Table of electron affinity, ionisation energy and band gap for films that contain silicon

For 8 films that contain silicon, the electron affinity, ionisation energy and band gap were calculated with r2SCAN+D3(BJ), using GPAW 26.7.0, and are summarised in the table. Structures relaxed previously with PBEsol were used for these calculations.

```
crystal,crystal structure,film,electron affinity (eV),ionisation energy (eV),band gap (eV)
GeSiC2(11-20),R3m,"9.5 Å, H-capped",2.46,4.96,2.5
SiC(110),zinc blende,"6.2 Å, H-capped",2.50,5.38,2.9
BeSiP2(11-20),R3m,7.2 Å,5.01,5.71,0.7
Si3N4(0001),P6_3/m,5.8 Å,3.57,6.42,2.8
Si2Sn(11-20),P3m1,"6.2 Å, H-capped",3.23,4.91,1.7
SrSi2(11-20),R-3m,5.8 Å,1.90,2.09,0.2
SiGeSn2(11-20),R3m,"4.3 Å, H-capped",3.05,5.07,2.0
SiGeO4(100),P2_1,4.4 Å,3.76,8.75,5.0
```

A larger band gap mostly goes with a higher ionisation energy. One departure from this is found for GeSiC2(11-20) compared with BeSiP2(11-20). The band gap is larger for GeSiC2(11-20) (2.5 eV against 0.7 eV), but the ionisation energy is lower (4.96 eV against 5.71 eV).